### Computed density of states near the Fermi level and formation energy, crystals that contain lanthanum

The table below lists the density of states near the Fermi level and formation energy of 13 crystals that contain lanthanum, which we calculate with PBE+D3(BJ) in GPAW. The mean atomic mass needs no calculation, since the formula fixes it.

```
crystal  structure  DOS within 0.2 eV of the Fermi level (states/eV per atom)  mean atomic mass (u)  formation energy (eV/atom)
LaVTe4        P2/m                                                      0.773                116.71                       -0.58
LaTe     rock salt                                                      0.682                133.25                       -1.60
LaVS4         P2/m                                                      0.675                 53.02                       -1.25
LaVSe4        P2/m                                                      0.644                 84.29                       -0.94
LaSbTe4      P-6m2                                                      0.626                128.51                       -0.42
LaSe     rock salt                                                      0.601                108.94                       -2.03
LaS      rock salt                                                      0.555                 85.48                       -2.33
La2PI2       P-3m1                                                      0.361                112.52                       -1.80
LaYC2I2         Cm                                                      0.297                 84.27                       -1.09
LaYTe6        Amm2                                                      0.253                124.18                       -1.03
LaLuTe6       Amm2                                                      0.248                134.94                       -0.97
La2CuS4     I4/mmm                                                      0.186                 67.09                       -1.70
LaSb     rock salt                                                      0.143                130.34                       -1.26
```

The density of states near the Fermi level ranges from 0.143 states/eV per atom for LaSb to 0.773 states/eV per atom for LaVTe4. In this table, density of states near the Fermi level and formation energy show no clear relation. Each step down the group in LaS 0.555 states/eV per atom, LaSe 0.601 states/eV per atom, LaTe 0.682 states/eV per atom brings a rise in the density of states near the Fermi level.